**Films that contain indium: electron affinity, minimum direct gap and ionisation energy**

I ran LAK calculations in VASP 6.6.1 on 11 films that contain indium to get their electron affinity, minimum direct gap and ionisation energy. The table gives the results. I used structures relaxed with PBEsol as input for these calculations.

| crystal | crystal structure | film | electron affinity (eV) | minimum direct gap (eV) | ionisation energy (eV) |
|---|---|---|---|---|---|
| GaInS2(100) | Pmn2_1 | 7.6 Å | 4.354 | 1.950 | 6.0 |
| GaIn2N3(110) | – | 11 Å, Ga at the surface | 5.093 | 0.691 | 5.8 |
| InSe(001) | Pnnm | 10.3 Å | 4.485 | 1.144 | 5.5 |
| AlIn2N3(110) | – | 11 Å, Al at the surface | 4.723 | 0.948 | 5.5 |
| InAgO2(11-20) | R-3m | 8.2 Å | 4.332 | 0.879 | 5.2 |
| GaIn4SbAs4(11-20) | R3m | 4.3 Å | 3.492 | 1.916 | 5.2 |
| InAs(110) | zinc blende | 17.2 Å | 4.140 | 1.033 | 5.2 |
| GaInSb2(11-20) | P3m1 | 8.9 Å | 3.705 | 1.448 | 4.9 |
| Al2GaInSb4(010) | Cm | 8.8 Å | 3.875 | 1.375 | 4.9 |
| CsInO2(11-20) | P6_3/mmc | 3.4 Å | 1.860 | 2.706 | 4.6 |
| YInN2(001) | I4_1/amd | 7.0 Å | 3.652 | 0.437 | 3.9 |

On the whole, the ionisation energy is higher where the electron affinity is larger. An exception I find is Al2GaInSb4(010), whose electron affinity (3.875 eV) is larger than that of GaIn4SbAs4(11-20) (3.492 eV) while its ionisation energy (4.9 eV) is lower than that of GaIn4SbAs4(11-20) (5.2 eV). I note that GaInSb2(11-20) and YInN2(001) share nearly the same electron affinity (3.705 eV, 3.652 eV) but differ clearly in ionisation energy (4.9 eV, 3.9 eV).